The table below lists effective hole mass, density and band gap for 6 crystals of space group Imm2 that contain nitrogen, calculated with GFN1-xTB in tblite.

| crystal | hole mass (mₑ) | density (g/cm³) | band gap (eV) |
|---|---|---|---|
| B4P3N | 0.47 | 2.2 | 0.75 |
| AlB3PN3 | 1.11 | 2.5 | 1.62 |
| B3P2N | 0.32 | 3.1 | 2.08 |
| B5P3N2 | 0.36 | 3.1 | 2.12 |
| B5As3N2 | 0.29 | 5.1 | 1.35 |
| B3As2N | 0.26 | 5.2 | 1.24 |

Values of density range from 2.2 g/cm³ for B4P3N to 5.2 g/cm³ for B3As2N. In most pairs of crystals, the one with the larger effective hole mass has the lower density. AlB3PN3 and B4P3N do not fit this pattern. Effective hole mass is larger for AlB3PN3 (1.11 mₑ against 0.47 mₑ), while its density is higher (2.5 g/cm³ against 2.2 g/cm³).